**Crystals of space group P-6m2: basal-plane phonon-limited resistivity at 300 K and formation energy**

Calculations with r2SCAN, performed in the unnamed code, provide the basal-plane phonon-limited resistivity at 300 K and formation energy of the 15 crystals of space group P-6m2 gathered in the following table. The mean atomic mass simply reflects the formula of each crystal and is not a calculated result.

| crystal | basal-plane phonon-limited resistivity at 300 K (μΩ cm) | formation energy (eV/atom) | mean atomic mass (u) |
|---|---|---|---|
| W3Mo2C5 | 10.21 | -0.23 | 80.35 |
| Ta3MoN4 | 31.96 | -1.10 | 86.85 |
| Ir3Ru3W2 | 10.84 | -0.29 | 155.94 |
| HfTaAlC | 25.38 | -0.72 | 99.61 |
| Hf2TaN3 | 46.16 | -1.41 | 96.66 |
| MgTi4InC2 | 12.68 | -0.70 | 44.33 |
| Nb2MoCN2 | 27.28 | -0.76 | 53.63 |
| WMoC2 | 9.59 | -0.22 | 75.95 |
| ZrAlWC | 67.84 | -0.40 | 78.51 |
| Pt3Ru3W2 | 27.69 | -0.18 | 157.02 |
| Nb2Mo3N5 | 58.95 | -0.76 | 54.37 |
| Sr2NiCuSb2 | 17.25 | -0.78 | 90.17 |
| HfAlC2 | 68.61 | -0.15 | 57.37 |
| Nb2P3 | 96.27 | -0.79 | 55.75 |
| Sr2NiCuP2 | 14.85 | -0.95 | 59.90 |

There is no evident connection here between the basal-plane phonon-limited resistivity at 300 K and the formation energy. The highest basal-plane phonon-limited resistivity at 300 K in the table belongs to Nb2P3 (96.27 μΩ cm), and the lowest to WMoC2 (9.59 μΩ cm).